The work function, density of states near the Fermi level and surface energy of films that contain palladium

The table below lists the work function, density of states near the Fermi level and surface energy of 12 films that contain palladium, all calculated with PBE in CP2K.

```json
[
  {"crystal": "AlPd2(010)", "crystal structure": "Pnma", "film": "6.2 Å", "work function (eV)": 4.716, "DOS within 0.2 eV of the Fermi level (states/eV per atom)": 0.5, "surface energy (J/m²)": 1.57},
  {"crystal": "LaPd3(111)", "crystal structure": "Cu3Au type", "film": "12.2 Å", "work function (eV)": 3.546, "DOS within 0.2 eV of the Fermi level (states/eV per atom)": 0.3, "surface energy (J/m²)": 1.09},
  {"crystal": "Pd6SiGe2(10-10)", "crystal structure": "P-62m", "film": "11.6 Å", "work function (eV)": 4.388, "DOS within 0.2 eV of the Fermi level (states/eV per atom)": 0.3, "surface energy (J/m²)": 1.26},
  {"crystal": "NiPdSi2(100)", "crystal structure": "Pmn2_1", "film": "3.4 Å", "work function (eV)": 4.790, "DOS within 0.2 eV of the Fermi level (states/eV per atom)": 0.5, "surface energy (J/m²)": 1.41},
  {"crystal": "Ti3CoPd2Ge3(110)", "crystal structure": "Amm2", "film": "5.3 Å", "work function (eV)": 4.356, "DOS within 0.2 eV of the Fermi level (states/eV per atom)": 0.8, "surface energy (J/m²)": 1.75},
  {"crystal": "NiPdSiGe(010)", "crystal structure": "Pmn2_1", "film": "17.2 Å", "work function (eV)": 4.752, "DOS within 0.2 eV of the Fermi level (states/eV per atom)": 0.4, "surface energy (J/m²)": 1.28},
  {"crystal": "In3Pd2(10-10)", "crystal structure": "P-3m1", "film": "12.0 Å", "work function (eV)": 4.312, "DOS within 0.2 eV of the Fermi level (states/eV per atom)": 0.4, "surface energy (J/m²)": 0.98},
  {"crystal": "CoPdSeO(11-20)", "crystal structure": "R3m", "film": "4.8 Å", "work function (eV)": 4.898, "DOS within 0.2 eV of the Fermi level (states/eV per atom)": 1.1, "surface energy (J/m²)": 0.56},
  {"crystal": "PdTe2(10-10)", "crystal structure": "CdI2 type", "film": "17.6 Å", "work function (eV)": 4.771, "DOS within 0.2 eV of the Fermi level (states/eV per atom)": 0.5, "surface energy (J/m²)": 0.44},
  {"crystal": "PdWSi(010)", "crystal structure": "Pnma", "film": "3.6 Å", "work function (eV)": 4.676, "DOS within 0.2 eV of the Fermi level (states/eV per atom)": 0.5, "surface energy (J/m²)": 1.86},
  {"crystal": "HfPdBi(110)", "crystal structure": "I4mm", "film": "11.9 Å", "work function (eV)": 3.968, "DOS within 0.2 eV of the Fermi level (states/eV per atom)": 0.7, "surface energy (J/m²)": 1.00},
  {"crystal": "Au3Pd(100)", "crystal structure": "C2/m", "film": "14.1 Å", "work function (eV)": 5.267, "DOS within 0.2 eV of the Fermi level (states/eV per atom)": 0.4, "surface energy (J/m²)": 0.98}
]
```

Of all the crystals here, PdWSi(010) has the highest surface energy (1.86 J/m²) and PdTe2(10-10) the lowest (0.44 J/m²). Sorting the crystals by work function does not bring any clear order to their surface energies.